The table lists the calculated ionisation energy, minimum direct gap and electron affinity of 14 single layers, obtained with PBE0@PBE in GPAW. The calculations use structures previously relaxed with PBE.

| crystal | ionisation energy (eV) | minimum direct gap (eV) | electron affinity (eV) |
|---|---|---|---|
| ZnGeI6 | 7.17 | 1.8 | 5.39 |
| Sn2Se3S | 6.93 | 2.2 | 4.84 |
| ZrSn3S8 | 7.61 | 2.8 | 5.27 |
| MoS2 | 6.46 | 2.8 | 3.62 |
| ZrHfS4 | 7.33 | 2.9 | 4.51 |
| WMoS4 | 6.42 | 3.0 | 3.45 |
| GeS | 5.94 | 3.3 | 2.74 |
| GaSe | 6.67 | 3.4 | 3.41 |
| SnI2 | 6.80 | 3.8 | 3.40 |
| MgSnO2 | 6.03 | 3.8 | 2.33 |
| GaTeCl | 7.52 | 3.9 | 3.75 |
| GeI2 | 6.78 | 4.0 | 3.26 |
| AuCl | 6.79 | 4.0 | 2.75 |
| PbBr2 | 8.04 | 4.8 | 3.70 |

In general, the ionisation energy is higher for crystals whose electron affinity is larger. ZnGeI6 runs against this tendency: its electron affinity is larger than that of PbBr2 (5.39 eV vs. 3.70 eV), but its ionisation energy is lower (7.17 eV vs. 8.04 eV). Of all entries, PbBr2 has the highest ionisation energy and GeS the lowest ionisation energy, with 8.04 eV and 5.94 eV.